## Crystals of space group Pm-3m: volume per atom, entropy at 298 K and Grüneisen parameter

We run PBEsol calculations in VASP 6.6.1 on 16 crystals of space group Pm-3m and collect their volume per atom, entropy at 298 K and Grüneisen parameter in the table below.

```
crystal   volume per atom (Å³)  entropy at 298 K (J/(K·mol of atoms))  Grüneisen parameter at 300 K
Y4Sb3P                    27.1                                  37.22                         1.715
Mg8SiGe3                  21.3                                  28.66                         1.367
HfTi3C4                   10.6                                  14.24                         1.630
ZnNi3C                    10.3                                  30.22                         1.754
Ti3CdC                    14.7                                  24.64                         1.281
Sc3SnB                    19.5                                  27.48                         1.287
Li3AuO                    11.9                                  23.84                         1.196
La3YAs4                   27.4                                  37.87                         1.520
CaPb3S4                   25.0                                  40.60                         1.935
Rb3KBr4                   39.0                                  52.92                         1.638
Ti3AlB                    15.2                                  23.10                         1.148
Ba3SrF8                   18.4                                  30.83                         1.700
LaB6                      10.1                                  11.96                         1.217
Y4SeS3                    21.0                                  31.91                         1.919
ZrHf3C4                   12.3                                  18.64                         1.596
ScRh3B                    13.5                                  27.58                         1.864
```

The volume per atom runs from 10.1 Å³ for LaB6 up to 39.0 Å³ for Rb3KBr4. If we compare any two crystals, the one with the higher entropy at 298 K most often has the larger volume per atom as well. Compare ZnNi3C with Ti3AlB. With 30.22 J/(K·mol of atoms) against 23.10 J/(K·mol of atoms), ZnNi3C has the higher entropy at 298 K, yet its volume per atom of 10.3 Å³ comes out smaller than the 15.2 Å³ we find for Ti3AlB. Averaging the volume per atom over the 4 crystals that contain carbon gives 12.0 Å³. Over the remaining crystals it gives 20.8 Å³.